Using VASP with PW91, minimum direct gap, ionisation energy and electron affinity were calculated for 10 films that contain aluminium. The table gives the results. Structures used here were first relaxed at the PBEsol level.

```json
[
  {"crystal": "Al5B2N7(110)", "crystal structure": "–", "film": "11 Å, B at the surface", "minimum direct gap (eV)": 1.505, "ionisation energy (eV)": 6.514, "electron affinity (eV)": 5.214},
  {"crystal": "Al2AsP(11-20)", "crystal structure": "R3m", "film": "9.9 Å", "minimum direct gap (eV)": 1.276, "ionisation energy (eV)": 5.533, "electron affinity (eV)": 4.672},
  {"crystal": "Al6SbAs3P2(10-10)", "crystal structure": "P31m", "film": "6.0 Å", "minimum direct gap (eV)": 1.131, "ionisation energy (eV)": 5.398, "electron affinity (eV)": 4.514},
  {"crystal": "InAlN2(110)", "crystal structure": "I-42d", "film": "8.3 Å", "minimum direct gap (eV)": 1.027, "ionisation energy (eV)": 5.275, "electron affinity (eV)": 4.327},
  {"crystal": "AlIn2P3(010)", "crystal structure": "Imm2", "film": "18.2 Å", "minimum direct gap (eV)": 1.522, "ionisation energy (eV)": 5.325, "electron affinity (eV)": 4.063},
  {"crystal": "AlB2N3(100)", "crystal structure": "I-4m2", "film": "5.4 Å", "minimum direct gap (eV)": 2.913, "ionisation energy (eV)": 5.630, "electron affinity (eV)": 3.625},
  {"crystal": "ScAlN2(010)", "crystal structure": "C2/m", "film": "4.5 Å", "minimum direct gap (eV)": 0.466, "ionisation energy (eV)": 3.820, "electron affinity (eV)": 3.436},
  {"crystal": "Li2AlCuAs2(11-20)", "crystal structure": "R3m", "film": "8.3 Å", "minimum direct gap (eV)": 0.963, "ionisation energy (eV)": 3.914, "electron affinity (eV)": 3.405},
  {"crystal": "LiAlO2(001)", "crystal structure": "P4_12_12", "film": "7.8 Å", "minimum direct gap (eV)": 3.797, "ionisation energy (eV)": 6.352, "electron affinity (eV)": 2.555},
  {"crystal": "Sc2AlN3(100)", "crystal structure": "Cmc2_1", "film": "10.6 Å", "minimum direct gap (eV)": 0.880, "ionisation energy (eV)": 2.750, "electron affinity (eV)": 1.871}
]
```

At 3.797 eV, the minimum direct gap of LiAlO2(001) is the largest in the set, while ScAlN2(010) sits at the bottom with 0.466 eV. The minimum direct gap mostly follows the ionisation energy: the higher the one, the larger the other, with some exceptions.

Compare Al5B2N7(110) with AlB2N3(100). The ionisation energy of Al5B2N7(110) is 6.514 eV, that of AlB2N3(100) 5.630 eV, and yet the minimum direct gap of Al5B2N7(110) (1.505 eV) is smaller than that of AlB2N3(100) (2.913 eV). A further exception: Al2AsP(11-20) has the higher ionisation energy (5.533 eV against 5.325 eV for AlIn2P3(010)), but its minimum direct gap (1.276 eV) is smaller than the 1.522 eV of AlIn2P3(010). Similar ionisation energy, different minimum direct gap: Al2AsP(11-20) has 5.533 eV and 1.276 eV, AlB2N3(100) has 5.630 eV and 2.913 eV.